Calculated lattice parameter b, lattice parameter a and minimum optical phonon frequency of crystals of space group Immm that contain platinum

This table collects calculated lattice parameter b, lattice parameter a and minimum optical phonon frequency for 6 crystals of space group Immm that contain platinum, obtained with r2SCAN in the unnamed plane-wave code. Mean atomic masses are taken from the formulas, while all other values are calculated.

| crystal | b (Å) | a (Å) | mean atomic mass (u) | min. optical phonon at Γ (cm⁻¹) |
|---|---|---|---|---|
| Au2Pt | 4.063 | 2.87 | 196 | 78.83 |
| Pt2W | 3.957 | 2.77 | 191 | 109.66 |
| VPt2 | 3.792 | 2.72 | 147 | 107.47 |
| PtRh2 | 3.844 | 2.72 | 134 | 125.88 |
| PtRu2 | 3.796 | 2.71 | 132 | 125.19 |
| Na2PtO2 | 4.571 | 3.14 | 55 | 138.50 |

Of all entries, Na2PtO2 has the highest minimum optical phonon frequency, 138.50 cm⁻¹, and Au2Pt the lowest, 78.83 cm⁻¹. The mean atomic mass generally runs against the minimum optical phonon frequency: a higher minimum optical phonon frequency mostly comes with a lower mean atomic mass. Pt2W has a higher minimum optical phonon frequency than VPt2 (109.66 cm⁻¹ against 107.47 cm⁻¹), yet its mean atomic mass is higher: 191 u against 147 u.